## Calculated density, volume per atom and maximum zone-centre phonon frequency without LO shift of crystals of space group R-3m

For 12 crystals of space group R-3m we tabulate the density, volume per atom and maximum zone-centre phonon frequency without LO shift. These are computed results, obtained with SevenNet-l3i5 using SevenNet.

\begin{tabular}{lrrr}
\hline
crystal & density (g/cm³) & volume per atom (Å³) & max. phonon at Γ, no LO shift (cm⁻¹) \\
\hline
Bi & 9.402 & 36.9 & 108.7 \\
In2AuPtGe2 & 9.556 & 22.2 & 141.7 \\
Cs4NbTlBr12 & 4.007 & 41.2 & 227.2 \\
KBiF4 & 5.062 & 17.7 & 417.7 \\
Sn2SeO3 & 5.760 & 17.5 & 529.7 \\
Zr2CN & 6.791 & 12.7 & 552.8 \\
ZrW3C4 & 12.956 & 11.1 & 597.5 \\
Zr3Hf2O10 & 7.824 & 11.2 & 608.0 \\
CrMoC2 & 7.461 & 9.6 & 648.4 \\
TiNbC2 & 6.323 & 10.8 & 683.0 \\
LiEuO2 & 4.780 & 16.6 & 754.3 \\
SiC & 2.939 & 11.3 & 860.0 \\
\hline
\end{tabular}

Of the crystals listed, SiC has the highest maximum zone-centre phonon frequency without LO shift (860.0 cm⁻¹) and Bi the lowest (108.7 cm⁻¹). There is a tendency, rather than a strict rule, for a higher maximum zone-centre phonon frequency without LO shift to accompany a smaller volume per atom. The trend does not hold for LiEuO2 and ZrW3C4. Although the maximum zone-centre phonon frequency without LO shift of LiEuO2 is higher (754.3 cm⁻¹ against 597.5 cm⁻¹), its volume per atom of 16.6 Å³ is larger than the 11.1 Å³ of ZrW3C4. Of the crystals in the table, 5 contain carbon. Their maximum zone-centre phonon frequency without LO shift averages 668.3 cm⁻¹, against 398.2 cm⁻¹ for the others.